A survey of band gap, ionisation energy and electron affinity in films with (110) faces that contain germanium

Here we compare 7 films with (110) faces that contain germanium in terms of their band gap, ionisation energy and electron affinity. The values were computed with HSE06@PBE, using GPAW. These calculations start from structures previously relaxed with r2SCAN.

```
crystal       crystal structure             film  band gap (eV)  ionisation energy (eV)  electron affinity (eV)
SiGe2Sn(110)              I-42d  4.2 Å, H-capped            2.6                     5.3                    2.72
SiGe(110)           zinc blende  5.9 Å, H-capped            2.2                     5.0                    2.87
Si3Ge(110)                 Cmcm  6.3 Å, H-capped            2.0                     5.1                    3.13
GeSnSe2(110)             Cmc2_1            4.2 Å            1.8                     5.7                    3.98
MgGeP2(110)               I-42d            8.2 Å            1.8                     5.8                    4.07
CdGeP2(110)               I-42d            4.0 Å            1.9                     6.0                    4.16
SiGeO4(110)              I4_1md            8.6 Å            5.0                     9.8                    4.86
```

The ionisation energy spans a range from 5.0 eV for SiGe(110) to 9.8 eV for SiGeO4(110). On the whole, the ionisation energy is higher in crystals whose electron affinity is larger, although not in every case. A counterexample is provided by SiGe(110) and SiGe2Sn(110). With an electron affinity of 2.87 eV, SiGe(110) lies above SiGe2Sn(110) at 2.72 eV, but its ionisation energy, at 5.0 eV, is lower than the 5.3 eV found for SiGe2Sn(110).